Calculated effective electron mass and band gap for crystals that contain germanium

This table covers 9 crystals that contain germanium. Their effective electron mass and band gap come from AM05 calculations run in VASP 6.6.1. The mean atomic mass column is derived from each formula rather than computed.

```
crystal,electron mass (mₑ),mean atomic mass (u),band gap (eV)
Hf4PdPt3Ge4 (P-43m),0.84,141.3,0.929
ZrGeSn2O8 (Pmm2),0.22,44.1,0.863
HfTiGe2O6 (Fm-3m),0.28,46.8,1.725
BaZr2GeO6 (Pmm2),1.07,48.8,3.114
Si2GeSnO8 (Pmmm),0.30,31.3,2.268
GeO2 (P6_222),0.39,34.9,3.303
GeC3O8 (C2),0.90,19.7,3.876
Si2GeSnO8 (Imm2),0.31,31.3,2.542
HfGeO4 (I-4m2),0.53,52.5,2.983
```

The largest effective electron mass in the table belongs to BaZr2GeO6, at 1.07 mₑ, and the smallest to ZrGeSn2O8, at 0.22 mₑ. Where the effective electron mass is larger, the band gap is usually larger too. Compare Hf4PdPt3Ge4 with Si2GeSnO8 (Imm2): the effective electron mass is 0.84 mₑ against 0.31 mₑ, while the band gap is 0.929 eV against 2.542 eV, so Hf4PdPt3Ge4 has the smaller band gap despite the larger effective electron mass. For the rest of the table the mean effective electron mass is 0.67 mₑ, compared with 0.28 mₑ for the 3 crystals that contain tin.

Calculations with AM05 usually underestimate band gaps relative to measurement.